Using the unnamed code with HSE06, we calculated the density of states near the Fermi level and distance to the site's neighbours of 19 point defects in crystals that contain silicon. The table summarizes the values.

| crystal | crystal structure | defect | DOS within 0.4 eV of the Fermi level (states/eV per atom) | mean distance to neighbours (Å) |
|---|---|---|---|---|
| Ti5Si3 | P6_3/mcm | V-doped, cell of 48 atoms | 0.41 | 2.5520 |
| Pt2Si | I4/mmm | Zn-doped, cell of 24 atoms | 0.24 | 2.7006 |
| ZrCo2Si2 | I4/mmm | Na-doped, cell of 25 atoms | 0.28 | 2.9640 |
| TaNb2SiC4 | P3m1 | B-doped, cell of 32 atoms | 0.30 | 2.1263 |
| Y5Si3 | P6_3/mcm | Sb-doped, cell of 32 atoms | 0.45 | 3.2663 |
| PtSi | Pnma | 6.25% Zr | 0.23 | 2.7571 |
| FeCo2Si | Heusler | Pb-doped, cell of 32 atoms | 0.12 | 2.5674 |
| BaSi2 | CdI2 type | 5.56% Na | 0.21 | 3.2375 |
| Pd2Si | P-62m | Li-doped, cell of 27 atoms | 0.15 | 2.5197 |
| HfNi2Si2 | I4/mmm | Ge-doped, cell of 45 atoms | 0.34 | 2.3143 |
| NiSi2 | fluorite | Be-doped, cell of 24 atoms | 0.23 | 2.3303 |
| CoSi2 | fluorite | 6.25% Cd | 0.31 | 2.4474 |
| ZrNi2Si2 | I4/mmm | Hf-doped, cell of 25 atoms | 0.39 | 2.9649 |
| NiSi | P2_13 | Bi-doped, cell of 32 atoms | 0.23 | 2.8139 |
| Nb5Si3 | P6_3/mcm | 5% Hf | 0.54 | 2.6829 |
| WSi2 | I4/mmm | Ru-doped, cell of 48 atoms | 0.10 | 2.6120 |
| Ta2Si | I4/mcm | Pt-doped, cell of 24 atoms | 0.43 | 2.6430 |
| Ni2Si3 | P6_3/mmc | Al-doped, cell of 30 atoms | 0.22 | 2.5048 |
| HfSi2 | Cmcm | Nb-doped, cell of 30 atoms | 0.24 | 2.7472 |

The largest distance to the site's neighbours in the table belongs to Sb-doped Y5Si3 (3.2663 Å), and the smallest belongs to B-doped TaNb2SiC4 (2.1263 Å). There is no clear connection between the density of states near the Fermi level and the distance to the site's neighbours of these crystals.